Shear modulus and transverse speed of sound of selected crystals of space group Cm that contain sulfur

Using SevenNet-l3i5 within SevenNet 0.13.0, we calculated the shear modulus and transverse speed of sound of 8 crystals of space group Cm that contain sulfur. The results are collected in the table.

| crystal | shear modulus (GPa) | transverse speed of sound (km/s) |
|---|---|---|
| Zn4TeSeS2 | 20 | 2.1 |
| NaLiY2S4 | 27 | 2.9 |
| AlGa2InS6 | 16 | 2.1 |
| Cd4TeSeS2 | 14 | 1.6 |
| Mg2Cd2SeS3 | 16 | 2.1 |
| Ba3PbS2O10 | 8 | 1.3 |
| AlGaIn2S5O | 21 | 2.2 |
| Hg4TeSeS2 | 10 | 1.1 |

In general, the shear modulus is higher where the transverse speed of sound is higher, although the relation is not strict. This tendency is not without exceptions. Although Ba3PbS2O10 has the higher transverse speed of sound (1.3 km/s against 1.1 km/s for Hg4TeSeS2), its shear modulus of 8 GPa is lower than that of Hg4TeSeS2, 10 GPa. Of all entries, NaLiY2S4 shows the highest transverse speed of sound, 2.9 km/s, whereas the transverse speed of sound of Hg4TeSeS2, 1.1 km/s, is the lowest. Substitution down a single group, as in Zn4TeSeS2 2.1 km/s, Cd4TeSeS2 1.6 km/s, Hg4TeSeS2 1.1 km/s, lowers the transverse speed of sound at each step.